Table of band gaps for crystals of four elements

Here the calculated band gaps are shown for 12 crystals of four elements. The values come from HSE06 calculations carried out in VASP. Before these calculations, the structures had been relaxed with a different method, PBEsol. The mean atomic mass in the table is not a result of the calculations. It follows directly from the chemical formula.

```
crystal,band gap (eV),mean atomic mass (u)
YSc2AlN4 (P2/m),1.30,33
NaPH4O5 (P2_1/m),7.33,13
Mg2CdC3N6 (C2/m),4.23,23
GaSb3Te4Se2 (Cm),0.00,110
Na2Ag2TeSe (P4/nmm),1.01,78
Al4SbAs2P (Cm),1.55,51
Sr2TiSnS6 (P-3m1),1.07,53
TaFePb2O6 (I4/m),2.34,75
CdHgSn2Te4 (Cm),0.73,133
Hf2Te2HF3 (Fmmm),0.49,84
SrAl2SnO6 (R32),2.13,36
YInCu2O4 (P-3m1),1.96,49
```

The mean atomic mass mostly runs against the band gap, so that a larger band gap tends to come with a lower mean atomic mass. One exception is TaFePb2O6 compared with YSc2AlN4: its band gap is larger, 2.34 eV against 1.30 eV, but its mean atomic mass of 75 u is higher than the 33 u of YSc2AlN4. The two ends of the band gap column are NaPH4O5, whose value of 7.33 eV is the largest, and GaSb3Te4Se2, whose value of 0.00 eV is the smallest.